# Table of minimum direct gap, mean nearest-neighbour distance and energy above the bulk: sheets that contain chlorine

We calculated the minimum direct gap, mean nearest-neighbour distance and energy above the bulk of 13 sheets that contain chlorine with rev-vdW-DF2, using VASP. The results are collected in the table.

| crystal | form | minimum direct gap (eV) | mean nearest-neighbour distance (Å) | energy above the bulk (J/m²) |
|---|---|---|---|---|
| Tl2ICl | 3 layers | 1.41 | 3.138 | 0.30 |
| BiTeCl | 3 layers | 0.26 | 2.981 | 0.35 |
| In2BrCl | 3 layers | 1.50 | 2.944 | 0.32 |
| Cd3Br4Cl2 | 2 layers | 3.10 | 2.724 | 0.20 |
| CdSnCl4 | 2 layers | 3.28 | 2.699 | 0.20 |
| CdCl2 | 3 layers | 3.52 | 2.656 | 0.20 |
| AgBiPCl | single layer | 0.87 | 2.640 | 0.81 |
| GeSnPCl | single layer | 1.39 | 2.520 | 0.28 |
| ZnCl2 | 3 layers | 4.19 | 2.472 | 0.22 |
| TiPbCl6 | single layer | 2.01 | 2.418 | 0.19 |
| AlCl3 | single layer | 5.53 | 2.333 | 0.21 |
| BeCl2 | 3 layers | 6.23 | 2.259 | 0.27 |
| AlClO | single layer | 6.06 | 2.016 | 0.22 |

On the whole, a larger minimum direct gap goes together with a smaller mean nearest-neighbour distance in this table. One exception is Cd3Br4Cl2. Its minimum direct gap is larger than that of GeSnPCl (3.10 eV against 1.39 eV), and still its mean nearest-neighbour distance, at 2.724 Å, is larger than that of GeSnPCl, at 2.520 Å. We also find the tendency broken for In2BrCl relative to AgBiPCl. Even though the minimum direct gap of In2BrCl is larger (1.50 eV, against 0.87 eV for AgBiPCl), the computed mean nearest-neighbour distance of In2BrCl, 2.944 Å, is larger than the 2.640 Å obtained for AgBiPCl. The mean nearest-neighbour distance ranges from 2.016 Å for AlClO to 3.138 Å for Tl2ICl.